Crystals that contain arsenic, with computed Poisson's ratio and density

Calculations with PET-OMAD-S in UPET 0.3.1 were carried out for 11 crystals that contain arsenic, and the resulting Poisson's ratio and density are tabulated below.

| crystal | structure | Poisson's ratio | density (g/cm³) |
|---|---|---|---|
| Ga2In2AsN3 | Pm | 0.3373 | 6.4 |
| AlB4Sb3As2 | Imm2 | 0.2396 | 5.5 |
| Al3BAs4 | P-43m | 0.2686 | 4.0 |
| Al7Sb4As3 | Cm | 0.2668 | 4.1 |
| AlIn5Sb4AsN | Pm | 0.3183 | 5.7 |
| La2SbAs | P4/mmm | 0.4141 | 6.2 |
| Al2In2SbAsP2 | Pm | 0.2966 | 4.4 |
| In4AsPN2 | P-42m | 0.3079 | 6.0 |
| Ga3SbAsP | Cm | 0.2460 | 5.1 |
| In3As2P | Imm2 | 0.2925 | 5.3 |
| Al2Ga2InAs5 | R3m | 0.2766 | 4.7 |

If the crystals are compared pairwise, the one with the higher density mostly also has the higher Poisson's ratio. An exception to this is found in AlB4Sb3As2 and Al2In2SbAsP2. The density of AlB4Sb3As2 is higher (5.5 g/cm³ against 4.4 g/cm³), yet its Poisson's ratio is lower, at 0.2396 compared with 0.2966. Another case of this kind is found when Ga3SbAsP is compared with Al3BAs4. The higher density belongs to Ga3SbAsP (5.1 g/cm³ versus 4.0 g/cm³), but a Poisson's ratio of 0.2460 is obtained for it, which is lower than the 0.2686 of Al3BAs4. The density ranges from 4.0 g/cm³ for Al3BAs4 to 6.4 g/cm³ for Ga2In2AsN3.